This report covers 13 crystals of two elements. Their bulk modulus, elastic constant C44, Poisson's ratio and elastic constant C11 were obtained from vdW-DF-C09 calculations carried out with SIESTA 5.4.2.

| crystal | bulk modulus (GPa) | C44 (GPa) | Poisson's ratio | C11 (GPa) |
|---|---|---|---|---|
| K2Se (antifluorite) | 19.0 | 7 | 0.311 | 32 |
| SnS2 (CdI2 type) | 41.3 | 16 | 0.238 | 129 |
| HfS2 (CdI2 type) | 45.5 | 16 | 0.209 | 153 |
| ZrS2 (CdI2 type) | 44.5 | 17 | 0.213 | 143 |
| NbTe2 (P6_3/mmc) | 46.6 | 18 | 0.267 | 101 |
| TiS2 (CdI2 type) | 48.3 | 21 | 0.203 | 152 |
| PdSe2 (Pa-3) | 91.3 | 27 | 0.375 | 121 |
| AgAu (P4/mmm) | 141.5 | 57 | 0.385 | 210 |
| HfZn2 (cubic Laves) | 131.1 | 76 | 0.257 | 232 |
| Fe3Si (Cu3Au type) | 233.1 | 116 | 0.372 | 269 |
| RhW (WC type) | 317.8 | 142 | 0.338 | 444 |
| Ni3Si (Cu3Au type) | 229.9 | 143 | 0.293 | 330 |
| Al2Ru (I4/mmm) | 174.3 | 173 | 0.210 | 294 |

In the bulk modulus column the two ends are RhW and K2Se: RhW has the highest bulk modulus with 317.8 GPa, and K2Se the lowest bulk modulus with 19.0 GPa. The bulk modulus and the elastic constant C44 broadly move together here. Where the bulk modulus is higher, the elastic constant C44 is mostly higher too.

Compare Fe3Si with Al2Ru. Although Fe3Si has a higher bulk modulus (233.1 GPa versus 174.3 GPa), its elastic constant C44 is lower (116 GPa versus 173 GPa). Along the series TiS2 48.3 GPa, ZrS2 44.5 GPa, HfS2 45.5 GPa, only one element changes, moving down a group of the periodic table, but the bulk modulus does not change in one direction throughout. For the 4 crystals that contain sulfur, the bulk modulus averages 44.9 GPa, compared with 153.8 GPa for all the others.